Below, 13 films that contain oxygen are compared by their minimum direct gap, electron affinity, ionisation energy and mean nearest-neighbour distance. Every entry is a calculated result, obtained with PBEsol in the unnamed code.

```
crystal          crystal structure    film  minimum direct gap (eV)  electron affinity (eV)  ionisation energy (eV)  mean nearest-neighbour distance (Å)
CaSO4(100)                    Cmcm   3.5 Å                    5.224                   1.962                    7.15                                 1.63
HfO2(001)                   rutile   4.8 Å                    2.546                   2.188                    4.73                                 1.99
LaTaO4(100)                  I-4m2   8.0 Å                    3.946                   2.538                    6.00                                 1.99
LiNbO3(0001)                   R-3  14.2 Å                    3.988                   2.757                    6.74                                 1.92
Ba2Sn3O8(110)                 C2/m  11.4 Å                    2.115                   2.981                    4.99                                 2.12
AlBiO3(11-20)                  R-3   5.0 Å                    2.787                   3.182                    5.92                                 1.90
Sc2Si2O7(110)                 C2/m   5.1 Å                    3.772                   3.248                    6.99                                 1.71
Ca2PtO4(100)                  Pbam   5.7 Å                    0.500                   3.617                    3.92                                 2.06
AlIn2Cu3O6(100)               C2/m   5.1 Å                    1.147                   4.446                    5.52                                 1.89
InAgO2(11-20)                 R-3m   4.9 Å                    0.665                   4.474                    5.14                                 2.04
GaInO3(0001)                   R-3  14.1 Å                    1.739                   4.485                    6.22                                 1.99
TiO2(100)                     Pbcn   4.5 Å                    3.142                   4.771                    7.89                                 1.78
CdO(001)                  P4_2/mnm   5.4 Å                    0.469                   5.079                    5.55                                 2.13
```

The ionisation energy and the mean nearest-neighbour distance tend to move in opposite directions. The tendency does not hold for GaInO3(0001) and AlIn2Cu3O6(100). Of the two, GaInO3(0001) has the higher ionisation energy, at 6.22 eV compared with 5.52 eV. Its mean nearest-neighbour distance, however, is larger: 1.99 Å compared with 1.89 Å. The mean nearest-neighbour distance ranges from 1.63 Å for CaSO4(100) to 2.13 Å for CdO(001).